## Table: shear modulus, bulk modulus and longitudinal speed of sound of crystals that contain iron

Below are shear modulus, bulk modulus and longitudinal speed of sound of 9 crystals that contain iron. All values come from MACE-MPA-0 calculations run in MACE.

```
crystal           structure  shear modulus (GPa)  bulk modulus (GPa)  longitudinal speed of sound (km/s)
Sc3Zr2HfFeTe2            Pm                37.24                75.9                               4.259
TiFeTe         half-Heusler                58.24               186.3                               5.805
MnFe3                  Pmma                81.43               128.1                               5.405
FeNi2                  Cmcm                88.94               192.5                               6.056
V2FeMo              Heusler                89.40               273.3                               7.027
TaFeO4               P2_1/c                92.92               187.2                               6.558
FeCo7Ni8               Fmmm               111.92               218.7                               6.454
Fe8Si7Ge                 R3               122.57               178.1                               7.103
VFeB                  P-62m               131.82               218.2                               7.474
```

The shear modulus ranges from 37.24 GPa for Sc3Zr2HfFeTe2 to 131.82 GPa for VFeB. Crystals with a higher longitudinal speed of sound mostly have a higher shear modulus. V2FeMo and FeCo7Ni8 run against this: V2FeMo has the higher longitudinal speed of sound (7.027 km/s against 6.454 km/s), yet its shear modulus is lower, 89.40 GPa against 111.92 GPa.